Films that contain sulfur: electron affinity and minimum direct gap

I calculated the electron affinity and minimum direct gap of 7 films that contain sulfur with HSE06@PBE, running GPAW, and set out the values in the table below. Before these calculations, I relaxed the structures with a different method, r2SCAN.

\begin{tabular}{lrrrr}
\hline
crystal & crystal structure & film & electron affinity (eV) & minimum direct gap (eV) \\
\hline
PbSO3(010) & P2\_1/m & 5.4 Å & 2.494 & 4.5 \\
Ag2SO4(010) & Fddd & 11.3 Å & 4.532 & 3.2 \\
ZrSO(100) & P4/nmm & 5.4 Å & 3.480 & 2.7 \\
SnS2(110) & I-42d & 11.7 Å & 4.628 & 2.6 \\
CdS(110) & zinc blende & 8.2 Å & 4.126 & 2.5 \\
Cd3Se2S(010) & Cmc2\_1 & 7.4 Å & 4.138 & 2.2 \\
Zn4TeSe2S(100) & I-42m & 14.2 Å & 3.705 & 1.5 \\
\hline
\end{tabular}

No crystal in the table exceeds SnS2(110) in electron affinity (4.628 eV), and none falls below PbSO3(010) (2.494 eV). For these crystals, electron affinity and minimum direct gap seem to vary independently of one another. Among the crystals that contain oxygen, of which there are 3, the electron affinity averages 3.502 eV, while among the rest it averages 4.149 eV.